Here we look at 7 crystals that contain manganese. For each one, PET-OMat-S calculations in UPET 0.3.1 gave the Debye temperature, Young's modulus, elastic constant C12 and minimum optical phonon frequency shown in the table.

```
crystal            elastic Debye temperature (K)  Young's modulus (GPa)  C12 (GPa)  min. optical phonon at Γ (cm⁻¹)
Mn3Fe2 (I4/mmm)                              438                  188.4     159.79                           159.51
Mn3Co3AsP2 (P-6)                             480                  208.5     107.70                           138.32
Mn4FeCo3 (P4/mmm)                            502                  242.4     124.19                           106.91
Mn2CdSi (P4/mmm)                             272                   78.2      67.88                            94.54
MnFe2Pt5 (I4/mmm)                            303                  211.4     105.96                            70.90
Mn2Cr2C (P4/mmm)                             640                  313.5      77.81                            52.05
MnFe2Co7 (P3m1)                              444                  181.0      69.31                            44.11
```

Start with the extremes: the minimum optical phonon frequency is highest for Mn3Fe2, at 159.51 cm⁻¹, and lowest for MnFe2Co7, at 44.11 cm⁻¹. There is a clear tendency in the table. Crystals whose elastic constant C12 is higher usually have a minimum optical phonon frequency that is higher. One pair that goes against it is Mn2Cr2C (elastic constant C12 77.81 GPa, minimum optical phonon frequency 52.05 cm⁻¹) and Mn2CdSi (elastic constant C12 67.88 GPa, minimum optical phonon frequency 94.54 cm⁻¹). Mn2Cr2C has the higher elastic constant C12, yet its minimum optical phonon frequency is lower.